Below, 9 crystals of four elements are listed together with their maximum atomic spin moment and mean nearest-neighbour distance. All values were computed in VASP with PBE.

\begin{tabular}{lrrr}
\hline
crystal & structure & max. spin moment of an atom (μB) & mean nearest-neighbour distance (Å) \\
\hline
CoPtAsI & P3m1 & 0.4 & 2.533 \\
Hg3Ru9BC2 & P-3m1 & 0.5 & 2.220 \\
HfVCo4Si4 & Cmmm & 1.0 & 2.345 \\
Zr2HfVN4 & P4mm & 1.5 & 2.174 \\
SrFeS2N & P4/mmm & 1.5 & 2.295 \\
CrSbPO & P4/nmm & 2.0 & 2.305 \\
Li4MnCuO4 & P2/m & 3.1 & 1.943 \\
Y2MnFeO6 & Fm-3m & 3.4 & 2.046 \\
MnFeNi3Pd3 & Amm2 & 3.7 & 2.587 \\
\hline
\end{tabular}

- No clear relation between mean nearest-neighbour distance and maximum atomic spin moment is apparent in this table.
- The mean maximum atomic spin moment is 3.4 μB for the 3 crystals that contain manganese and 1.1 μB for all other crystals in the table.
- With 3.7 μB, MnFeNi3Pd3 has the largest maximum atomic spin moment of all entries, whereas the maximum atomic spin moment of CoPtAsI, 0.4 μB, is the smallest.